## Density, band gap and volume per atom calculated for crystals that contain lead

The following table summarizes the density, band gap and volume per atom of 12 crystals that contain lead, as calculated with VASP 6.6.1 at the r2SCAN level. No calculation is involved in the mean atomic mass, which is fixed by the formula of each compound.

```
crystal    structure  density (g/cm³)  band gap (eV)  mean atomic mass (u)  volume per atom (Å³)
SnPbTeSe          Pc             6.78          0.613                133.12                32.624
ZnAg2PbS4      I-42m             5.42          0.000                 77.07                23.632
Si7Ge3Pb2         Cm             4.93          0.000                 69.07                23.268
ZrSnPb2O6      Fm-3m             8.56          3.033                 72.03                13.979
Cs2PbF6        Fm-3m             4.98          4.506                 65.22                21.760
Sn3PbTe4       Pm-3m             6.75          0.164                134.22                33.007
Si5Ge6Pb          Cm             4.77          0.207                 65.28                22.709
SnPb3Te4      P4/mmm             7.58          0.588                156.34                34.266
TaSnPb2O6     P4/mmm             9.75          0.000                 81.01                13.803
Pb6SeS5         C2/m             7.56          0.683                123.54                27.131
ZrSnPb2O6       Imm2             8.37          3.237                 72.03                14.291
Li3Pb          Fm-3m             5.05          0.000                 57.00                18.741
```

For Si7Ge3Pb2 and Cs2PbF6, the density is practically identical, at 4.93 g/cm³ and 4.98 g/cm³, whereas the band gap differs markedly, at 0.000 eV and 4.506 eV. The band gap does not vary in any systematic way with the density for these crystals.